Computed elastic constant C11, elastic constant C44 and volume per atom of crystals that contain cadmium

Below are the elastic constant C11, elastic constant C44 and volume per atom of 10 crystals that contain cadmium. All values were calculated at the SevenNet-0 level with SevenNet 0.13.0.

| crystal | C11 (GPa) | C44 (GPa) | volume per atom (Å³) |
|---|---|---|---|
| Zn4CdO5 (R3m) | 170.9 | 24 | 13.26 |
| Cd4SiSnO8 (F-43m) | 168.2 | 36 | 13.35 |
| CdPbO3 (R-3) | 185.9 | 27 | 14.73 |
| TiCdSO2 (P4/mmm) | 394.4 | 41 | 14.75 |
| Mg2CdAg (Heusler) | 48.7 | 17 | 19.91 |
| Li6Tl5Cd (P3m1) | 35.8 | 5 | 21.40 |
| Mg3Cd3Se2S4 (P3m1) | 68.9 | 7 | 25.98 |
| LaCeCd3Pb3 (P-4m2) | 65.7 | 22 | 28.12 |
| Cd2AsCl (P3m1) | 51.4 | 5 | 31.22 |
| ZnCd2HgTe4 (P3m1) | 48.7 | 9 | 34.75 |

Zn4CdO5 shows the smallest volume per atom (13.26 Å³), and ZnCd2HgTe4 the largest (34.75 Å³). Crystals with a higher elastic constant C44 tend to have a smaller volume per atom, although the trend is not strict. An exception is TiCdSO2: its elastic constant C44 (41 GPa) is higher than that of Zn4CdO5 (24 GPa), yet its volume per atom (14.75 Å³) is larger than that of Zn4CdO5 (13.26 Å³). The 4 crystals that contain oxygen have a mean volume per atom of 14.02 Å³, against 26.90 Å³ for the others.